**Films that contain lead: ionisation energy, electron affinity and minimum direct gap**

The ionisation energy, electron affinity and minimum direct gap given here for 9 films that contain lead are computed values. They come from PBE0@PBE calculations carried out with GPAW. Before these calculations, all structures had been relaxed with PBE.

```
crystal              crystal structure                    film  ionisation energy (eV)  electron affinity (eV)  minimum direct gap (eV)
Sr3Ca2PbCl12(11-20)                  –  8 Å, Ca at the surface                   7.493                     1.4                     6.05
PbS(001)                     rock salt                   6.0 Å                   5.311                     2.4                     2.96
MgPbSeS(11-20)                     R3m                   8.1 Å                   6.069                     2.7                     3.42
SnPbSeS(11-20)                     R3m                   4.3 Å                   5.490                     2.9                     2.78
Pb2SeS(11-20)                     R-3m                   8.6 Å                   5.505                     3.0                     2.55
SnPbSe2(100)                    P4/nmm                   8.7 Å                   5.077                     3.2                     1.97
PbSe(001)                    rock salt                   9.3 Å                   5.183                     3.3                     1.87
Pb6Te2SeS3(110)                   P2/m                   7.6 Å                   5.653                     3.8                     1.98
Cs2PbCl6(111)                    Fm-3m                  18.8 Å                   8.389                     5.0                     3.36
```

There is a tendency for ionisation energy and minimum direct gap to move in the same direction. Crystals with a higher ionisation energy mostly show a larger minimum direct gap. Compare Pb6Te2SeS3(110) with PbS(001). The ionisation energy is 5.653 eV for Pb6Te2SeS3(110) and 5.311 eV for PbS(001). The minimum direct gap, however, is 1.98 eV for Pb6Te2SeS3(110) and 2.96 eV for PbS(001), so that of Pb6Te2SeS3(110) is smaller.